### Films with (11-20) faces: mean nearest-neighbour distance and surface energy

For 12 films with (11-20) faces, the following table gives the mean nearest-neighbour distance and surface energy as calculated with PBEsol in Quantum ESPRESSO 7.5.

| crystal | crystal structure | film | mean nearest-neighbour distance (Å) | surface energy (J/m²) |
|---|---|---|---|---|
| Ba3NaN(11-20) | P6_3/mmc | 16.7 Å | 2.982 | 0.3 |
| Pb2SeS(11-20) | P3m1 | 10.1 Å | 2.749 | 0.2 |
| AgInTe2(11-20) | R3m | 4.6 Å | 2.712 | 0.2 |
| Cd2NF(11-20) | R-3m | 6.9 Å | 2.253 | 1.0 |
| Ca2N(11-20) | R-3m | 7.1 Å | 2.213 | 0.8 |
| NiS(11-20) | NiAs type | 6.8 Å | 2.206 | 0.5 |
| LaYO3(11-20) | P3m1 | 5.7 Å | 2.198 | 1.3 |
| ScTaN2(11-20) | P6_3/mmc | 6.1 Å | 2.062 | 3.1 |
| Sc2O3(11-20) | R3m | 8.5 Å | 1.984 | 0.8 |
| MoB2(11-20) | P6/mmm | 6.0 Å | 1.926 | 2.5 |
| RhF3(11-20) | R-3c | 4.9 Å | 1.919 | 1.1 |
| BN(11-20) | wurtzite | 5.1 Å | 1.463 | 2.5 |

A larger mean nearest-neighbour distance mostly goes with a lower surface energy in this table, although the trend is not strict. ScTaN2(11-20) goes against this: its mean nearest-neighbour distance is larger than that of RhF3(11-20) (2.062 Å against 1.919 Å), yet its surface energy is higher (3.1 J/m² against 1.1 J/m²).